For 9 crystals that contain silicon, the density and volume per atom were computed at the rSCAN level in VASP 6.6.1 and are listed here.

```json
[
  {"crystal": "PdPtSi (I-4m2)", "density (g/cm³)": 11.85, "volume per atom (Å³)": 15.395},
  {"crystal": "VIrSi (half-Heusler)", "density (g/cm³)": 9.65, "volume per atom (Å³)": 15.551},
  {"crystal": "Ru7Si4 (P-6m2)", "density (g/cm³)": 8.77, "volume per atom (Å³)": 14.119},
  {"crystal": "CoSi (P2_13)", "density (g/cm³)": 6.85, "volume per atom (Å³)": 10.552},
  {"crystal": "SiSn (Iba2)", "density (g/cm³)": 4.92, "volume per atom (Å³)": 24.763},
  {"crystal": "ZnSiN2 (P3m1)", "density (g/cm³)": 4.83, "volume per atom (Å³)": 10.439},
  {"crystal": "Mg2SiGeO6 (C2/m)", "density (g/cm³)": 4.75, "volume per atom (Å³)": 8.580},
  {"crystal": "Ti2SiN (R3m)", "density (g/cm³)": 4.67, "volume per atom (Å³)": 12.247},
  {"crystal": "TiSiO4 (Cmc2_1)", "density (g/cm³)": 1.90, "volume per atom (Å³)": 20.435}
]
```

Across the table, the volume per atom gave no clear indication of the density. For density we used mean atomic mass (in u) divided by volume per atom (in Å³), multiplied by 1.6605 for g/cm³. At the top of the range for volume per atom was SiSn with 24.763 Å³. At the bottom was Mg2SiGeO6 with 8.580 Å³.